# Films with (110) faces: surface energy, band gap and work function

Listed below are surface energy, band gap and work function of 9 films with (110) faces. All values were calculated with r2SCAN using GPAW 26.7.0.

```
crystal,crystal structure,film,surface energy (J/m²),band gap (eV),work function (eV)
TaNbRu2(110),P4/mmm,8.6 Å,2.519,0.0,4.679
GeN2(110),Pa-3,8.3 Å,2.745,0.0,5.165
Mo(110),bcc,6.7 Å,3.122,0.0,4.695
CdAg(110),CsCl type,7.0 Å,0.791,0.0,4.351
LiIn(110),CsCl type,18.9 Å,0.385,0.0,3.568
TiRu(110),CsCl type,8.6 Å,2.775,0.0,4.608
TiRu2Sn(110),Heusler,4.4 Å,2.025,0.0,4.435
YHg(110),CsCl type,15.6 Å,1.016,0.0,3.623
TiNbRu2(110),Heusler,4.4 Å,2.214,0.0,4.320
```

Crystals with a higher surface energy mostly have a larger work function as well. The tendency fails for Mo(110) and GeN2(110): surface energy 3.122 J/m² against 2.745 J/m², work function 4.695 eV against 5.165 eV. The crystal with the higher surface energy, Mo(110), has the smaller work function. At the ends of the surface energy range stand LiIn(110), with 0.385 J/m², and Mo(110), with 3.122 J/m².